Crystals that contain cadmium, calculated density and volume per atom

Values of density and volume per atom for 7 crystals that contain cadmium are given below. They were calculated with the unnamed plane-wave code at the PBE level. Unlike the other columns, the mean atomic mass follows directly from the formula. Calculations of this kind do not show whether all of these crystals can be made. Some exist only on paper.

```
crystal            density (g/cm³)  volume per atom (Å³)  mean atomic mass (u)
Cd3As2 (Pn-3m)               5.996                26.980                  97.4
Mg5CdAs4 (P-42m)             3.628                24.427                  53.4
Ca3CdCu2O6 (P2/m)            4.875                12.937                  38.0
Zn2Cd3S5 (Cm)                4.440                23.498                  62.8
ZnCdHgTe3 (Imm2)             6.187                34.050                 126.9
Cd2HgS3 (Cmc2_1)             5.486                26.315                  86.9
BeCdTeSe (P3m1)              5.231                26.032                  82.0
```

ZnCdHgTe3 has the largest volume per atom in the table, at 34.050 Å³. Ca3CdCu2O6 has the smallest, at 12.937 Å³. A larger volume per atom tends to go with a higher mean atomic mass. This is a tendency, not a strict rule. An exception: Mg5CdAs4 has a larger volume per atom than Zn2Cd3S5 (24.427 Å³ against 23.498 Å³), yet its mean atomic mass of 53.4 u is lower than the 62.8 u of Zn2Cd3S5.